**Calculation results for crystals that contain silicon, formation energy, density of states near the Fermi level and volume per atom**

VASP was used with r2SCAN to calculate the formation energy, density of states near the Fermi level and volume per atom of 15 crystals that contain silicon. The table gives the results. The mean atomic mass is not a calculated result. It follows from the formula.

```
crystal           formation energy (eV/atom)  mean atomic mass (u)  DOS within 0.2 eV of the Fermi level (states/eV per atom)  volume per atom (Å³)
BaSi2 (R-3m)                         −0.3644                 64.50                                                       0.29                  26.5
Al3Co4Si (R3)                        −0.4153                 43.10                                                       0.76                  11.4
HfNbSi2 (R-3m)                       −0.4156                 81.89                                                       0.54                  17.9
HfSiC2 (Pmm2)                         0.4063                 57.65                                                       0.35                  12.4
Si3Sn6C (Cm)                          0.4109                 80.85                                                       0.14                  25.7
Co2RuSi6 (P-3m1)                     −0.3633                 43.05                                                       0.32                  13.3
SrSi2 (I4_1/amd)                     −0.4102                 47.93                                                       0.27                  22.8
Mg3SiO (Imma)                        −1.1375                 23.40                                                       0.03                  14.6
Ni2PtSi4 (R-3m)                      −0.4848                 60.69                                                       0.26                  13.6
TiWSi2Ge2 (C2)                       −0.2129                 72.19                                                       0.31                  14.6
NbWSi2Ge2 (Amm2)                     −0.1976                 79.70                                                       0.25                  14.8
Pd4Si3Sn2 (Amm2)                     −0.1975                 83.04                                                       0.39                  19.6
WSiGe (Cm)                           −0.0686                 94.85                                                       0.11                  14.2
HfNi2PtSi4 (Pm)                      −0.4847                 75.41                                                       0.38                  14.4
NbWSi3Ge (Cm)                        −0.2887                 72.27                                                       0.24                  14.4
```

Knowing the density of states near the Fermi level of a crystal in this table says little about its volume per atom.